For 11 films that contain calcium, the surface energy and mean nearest-neighbour distance were calculated with PET-OMat-S, using UPET. The results are collected in the following table.

```
crystal           crystal structure    film  surface energy (J/m²)  mean nearest-neighbour distance (Å)
CaMnCoP2(100)                 I-4m2   3.8 Å                  1.397                                2.349
CaAl2O4(010)                 P2_1/m   9.4 Å                  0.895                                1.953
CaAs(10-10)                   P-62m  18.0 Å                  0.801                                2.793
Ca2GeSn(010)                   Amm2   7.1 Å                  0.762                                2.904
CaGa2As2(11-20)                R-3m   6.1 Å                  0.712                                2.530
Ca2GaSn(010)                   Amm2   6.8 Å                  0.696                                2.952
CaCdPb(10-10)                 P-62m   6.7 Å                  0.663                                3.102
CaAl2GaAs(11-20)               P3m1   6.3 Å                  0.650                                2.664
SrCaSi(001)                    Pnma   9.0 Å                  0.540                                3.031
CaPbTe2(11-20)                 R-3m   6.8 Å                  0.516                                3.146
SrCa5(100)                     C2/m  13.0 Å                  0.342                                3.860
```

The largest mean nearest-neighbour distance in the table was that of SrCa5(100), 3.860 Å, and the smallest was that of CaAl2O4(010), 1.953 Å. As a tendency, the mean nearest-neighbour distance decreased across the table as the surface energy increased. An exception was found in CaAs(10-10) and CaGa2As2(11-20). Although the surface energy was higher for CaAs(10-10) (0.801 J/m²) than for CaGa2As2(11-20) (0.712 J/m²), the mean nearest-neighbour distance of CaAs(10-10) was larger: 2.793 Å against 2.530 Å.